Volume per atom and band gap computed for crystals of four elements

We calculated the volume per atom and band gap of 8 crystals of four elements with HSE12s, using the unnamed code. The results are listed below.

```
crystal     structure  volume per atom (Å³)  band gap (eV)
Mg2HfGeSe6         R3                23.299            0.7
CaCuAuSn2        P2/m                23.190            0.0
Mg2TiGeSe6         R3                22.318            0.5
YScAg2S4         Cmm2                20.608            2.0
Cu2ZnSnS4         I-4                20.323            1.7
BaYFe2O5       P4/mmm                12.652            0.0
Al4Co2RhRu     I4/mmm                12.034            0.0
Ga4CN2O         I-42m                11.626            2.9
```

Knowing the volume per atom of a crystal in this table tells little about its band gap.